Table of formation energy, band gap and volume per atom: crystals that contain zirconium

The formation energy, band gap and volume per atom below were calculated for 11 crystals that contain zirconium with r2SCAN+D3(BJ)-ATM, using the unnamed code. The column of mean atomic mass follows directly from each formula.

| crystal | structure | mean atomic mass (u) | formation energy (eV/atom) | band gap (eV) | volume per atom (Å³) |
|---|---|---|---|---|---|
| NaLaZr2O6 | Fm-3m | 44.03 | −3.36 | 3.109 | 13.90 |
| ZrPd7As2 | I4/mmm | 98.60 | −0.58 | 0.000 | 16.34 |
| Zr4GeO10 | Immm | 39.83 | −3.16 | 1.783 | 10.56 |
| Zr3N4 | I-43d | 47.10 | −1.61 | 1.890 | 15.73 |
| ZrSO | P4/nmm | 46.43 | −2.86 | 1.160 | 13.66 |
| ZrHfS4 | P2/m | 66.33 | −1.88 | 1.261 | 22.74 |
| Zr3HfO8 | C222 | 48.35 | −3.73 | 4.586 | 14.21 |
| NaLaZr2O6 | Imm2 | 44.03 | −3.49 | 4.295 | 13.43 |
| Zr2HfTiO8 | I-4 | 44.73 | −3.66 | 3.870 | 10.95 |
| ZrTi2NbSi6Ge2 | C222 | 49.47 | −0.51 | 0.000 | 15.04 |
| ZrS2 | Pnma | 51.78 | −1.77 | 0.654 | 17.93 |

The 6 entries that contain oxygen average 3.134 eV in band gap, against 0.761 eV for all other entries. As band gap rises, formation energy mostly falls. Zr3N4 and ZrSO break the pattern. The band gap of Zr3N4 is larger (1.890 eV against 1.160 eV), but its formation energy is higher (−1.61 eV/atom against −2.86 eV/atom).